Table of electron affinity, mean nearest-neighbour distance and band gap for sheets that contain oxygen

Calculations with vdW-DF-C09 in SIESTA supplied the electron affinity, mean nearest-neighbour distance and band gap shown below for 11 sheets that contain oxygen.

```
crystal	form	electron affinity (eV)	mean nearest-neighbour distance (Å)	band gap (eV)
BrO3	single layer	7.33	1.750	0.81
MoO3	single layer	6.95	1.778	1.42
IO3	single layer	6.81	1.934	1.27
MoSnO5	single layer	5.83	1.884	2.25
PtO2	turned 180°, O over O	5.53	2.039	1.49
CrClO	single layer	5.00	2.079	0.61
ZnMoO4	single layer	4.76	1.848	2.96
SnO	3 layers	3.75	2.258	0.46
YIO	single layer	2.83	2.603	3.48
PbO	2 layers	2.32	2.351	1.84
MgPb3O4	2 layers	1.90	2.147	2.42
```

On the whole, the mean nearest-neighbour distance is smaller where the electron affinity is larger. Compared with ZnMoO4, IO3 has the larger electron affinity (6.81 eV against 4.76 eV) and yet the larger mean nearest-neighbour distance (1.934 Å against 1.848 Å). The electron affinity is largest for BrO3 and smallest for MgPb3O4, the two values being 7.33 eV and 1.90 eV.